The table lists the net spin moment per atom and formation energy of 7 crystals that contain copper, calculated with r2SCAN+rVV10 in the unnamed plane-wave code.

\begin{tabular}{lrr}
\hline
crystal & net moment per atom (μB) & formation energy (eV/atom) \\
\hline
K2CuCl4 (P4/mmm) & 0.14 & -1.6544 \\
Cu4SiGeSn2O12 (R3) & 0.20 & -1.4723 \\
ZnCuO2 (P-4m2) & 0.25 & -1.0592 \\
MnCdCu4Sn2S8 (Amm2) & 0.31 & -0.6227 \\
Cu2ReCl6 (R-3) & 0.33 & -0.7947 \\
Sr4MnCuO6 (C2/m) & 0.33 & -2.5576 \\
KMnCuCl6 (P312) & 0.56 & -1.3489 \\
\hline
\end{tabular}

No clear link between formation energy and net spin moment per atom appears in these values. At the extremes of net spin moment per atom stand KMnCuCl6 with 0.56 μB and K2CuCl4 with 0.14 μB. Averaged over the 3 crystals that contain manganese, the net spin moment per atom is 0.40 μB, against 0.23 μB for the remainder.